For 6 crystals that contain vanadium, we calculated the net spin moments per atom with BEEF-vdW, using VASP 6.6.1, and gathered the results in the table. The mean atomic mass is not a calculated result. It follows directly from each crystal's formula.

<table>
<tr><th>crystal</th><th>structure</th><th>net moment per atom (μB)</th><th>mean atomic mass (u)</th></tr>
<tr><td>V2O3</td><td>R-3c</td><td>0.8</td><td>30.0</td></tr>
<tr><td>VCo2</td><td>Immm</td><td>0.5</td><td>56.3</td></tr>
<tr><td>VO2</td><td>P4_2/mnm</td><td>0.3</td><td>27.6</td></tr>
<tr><td>VO2</td><td>rutile</td><td>0.3</td><td>27.6</td></tr>
<tr><td>VTe2</td><td>P6_3/mmc</td><td>0.3</td><td>102.0</td></tr>
<tr><td>SrVO3</td><td>cubic perovskite</td><td>0.1</td><td>37.3</td></tr>
</table>

In this set, the mean atomic mass does not follow the net spin moment per atom in any obvious way. Of all the crystals here, V2O3 has the largest net spin moment per atom (0.8 μB) and SrVO3 the smallest (0.1 μB).